The table lists change in volume per atom, maximum gap near the Fermi level, substitution energy and distance to the site's neighbours for 8 selenium-doped crystals, calculated with PBEsol in Quantum ESPRESSO.

```
crystal,crystal structure,defect,change in volume (%),max. gap near the Fermi level (eV),substitution energy (eV),mean distance to neighbours (Å)
Ga6AsP5,P3m1,"Se-doped, cell of 36 atoms",1.5,0.9,0.703,2.531
Tl3AsS3,R3m,"Se-doped, cell of 28 atoms",-0.7,0.4,1.324,2.265
Cs2IF,P4/mbm,"Se-doped, cell of 32 atoms",-1.1,2.3,2.365,4.018
CaBr2,Pnnm,"Se-doped, cell of 24 atoms",-0.7,3.2,2.657,2.900
LiH2BrO,Cmcm,"Se-doped, cell of 40 atoms",0.0,3.4,2.915,2.276
KCl,rock salt,"Se-doped, cell of 32 atoms",1.4,3.8,3.619,3.214
Si3Ge3N8,R3,"Se-doped, cell of 28 atoms",6.5,1.5,4.575,2.292
Ba2HF3,R3m,"Se-doped, cell of 24 atoms",6.8,3.4,6.362,2.937
```

With 3.8 eV, Se-doped KCl tops the table in maximum gap near the Fermi level. At the bottom is Se-doped Tl3AsS3, with 0.4 eV. Where the substitution energy is higher, the maximum gap near the Fermi level is usually larger too. One case against the tendency is Se-doped Si3Ge3N8 versus Se-doped CaBr2: substitution energy 4.575 eV against 2.657 eV, but maximum gap near the Fermi level 1.5 eV against 3.2 eV, so the maximum gap near the Fermi level of Se-doped Si3Ge3N8 is smaller. The defects are neutral, and their energies are for atoms exchanged with the pure elements.